# Table of band gap, volume per atom and density for elemental crystals

This table covers 7 elemental crystals. For each it gives band gap, volume per atom and density, as calculated with HSE06+D3 using VASP.

```json
[
  {"crystal": "O (P4_2/mnm)", "band gap (eV)": 4.069, "volume per atom (Å³)": 19.096, "density (g/cm³)": 1.4},
  {"crystal": "N (P-1)", "band gap (eV)": 9.089, "volume per atom (Å³)": 21.033, "density (g/cm³)": 1.1},
  {"crystal": "N (Pa-3)", "band gap (eV)": 9.575, "volume per atom (Å³)": 21.316, "density (g/cm³)": 1.1},
  {"crystal": "S (R-3)", "band gap (eV)": 3.432, "volume per atom (Å³)": 26.029, "density (g/cm³)": 2.0},
  {"crystal": "S (P3_221)", "band gap (eV)": 3.454, "volume per atom (Å³)": 26.847, "density (g/cm³)": 2.0},
  {"crystal": "Se (R-3)", "band gap (eV)": 2.421, "volume per atom (Å³)": 29.636, "density (g/cm³)": 4.4},
  {"crystal": "Kr (hcp)", "band gap (eV)": 8.647, "volume per atom (Å³)": 55.611, "density (g/cm³)": 2.5}
]
```

A larger volume per atom goes with a higher density in most cases here. An exception is N (Pa-3). It has a larger volume per atom than O (21.316 Å³ and 19.096 Å³), yet a lower density (1.1 g/cm³ and 1.4 g/cm³). Density depends on mean atomic mass and volume per atom. It is their ratio. In units of u and Å³, a factor of 1.6605 yields g/cm³. The volume per atom ranges from 19.096 Å³ for O to 55.611 Å³ for Kr.